**Crystals of three elements compared by minimum direct gap and effective electron mass**

The table lists the minimum direct gap and effective electron mass of 10 crystals of three elements, calculated with PBEsol in the unnamed code.

```
crystal   structure  minimum direct gap (eV)  electron mass (mₑ)
Al5Sb4As        R3m                    0.419               0.111
Pb2SeS         P3m1                    1.071               0.279
CaMg2Sb2      P-3m1                    1.377               0.295
Hf3Ge3N8         Pm                    1.694               0.412
MgSiO3       P2_1/c                    4.678               0.422
Ba4ClF7          Pm                    6.027               0.493
Na3PO4         Pnma                    3.874               0.513
SiGe6O8       F-43m                    2.469               0.556
K2Na3F5      I4/mmm                    5.828               0.576
LaCuO2     P6_3/mmc                    2.401               0.864
```

Ba4ClF7 has the largest minimum direct gap in the table (6.027 eV). The smallest minimum direct gap is found for Al5Sb4As (0.419 eV). As a rule, a larger minimum direct gap goes with a larger effective electron mass, though not in every case. Compare Ba4ClF7 (minimum direct gap 6.027 eV, effective electron mass 0.493 mₑ) with LaCuO2 (minimum direct gap 2.401 eV, effective electron mass 0.864 mₑ). The minimum direct gap is larger for Ba4ClF7, but the effective electron mass is smaller, contrary to the tendency.